Computed values of density, lattice parameter a and Fermi velocity for crystals of space group P4/mmm that contain carbon

The table below lists the density, lattice parameter a and Fermi velocity of 8 crystals of space group P4/mmm that contain carbon, as calculated with optB86b-vdW in VASP.

```
crystal	density (g/cm³)	a (Å)	mean Fermi velocity (×10⁵ m/s)
TiTaC2	9.86	3.11	6.76
HfNbC2	10.37	3.23	6.90
TaWC2	14.98	3.13	8.21
TaCrC2	10.45	3.07	3.16
TaNbC2	11.00	3.17	8.48
ZrTaC2	10.30	3.24	7.36
TaMoC2	11.63	3.12	6.75
TaVC2	10.41	3.07	5.14
```

If the crystals are compared pairwise, the one with the higher Fermi velocity mostly also has the larger lattice parameter a. An exception to this is found in TaWC2 and HfNbC2. The Fermi velocity of TaWC2 is higher (8.21 ×10⁵ m/s against 6.90 ×10⁵ m/s), yet its lattice parameter a is smaller, at 3.13 Å compared with 3.23 Å. The same is observed for TaNbC2 relative to ZrTaC2: with 8.48 ×10⁵ m/s against 7.36 ×10⁵ m/s, the Fermi velocity of TaNbC2 is higher, and yet its lattice parameter a is smaller, at 3.17 Å compared with 3.24 Å. The series TaCrC2 3.07 Å, TaMoC2 3.12 Å, TaWC2 3.13 Å may be considered. A single element is replaced by the next one down its group each time, and the lattice parameter a is found to increase at every step.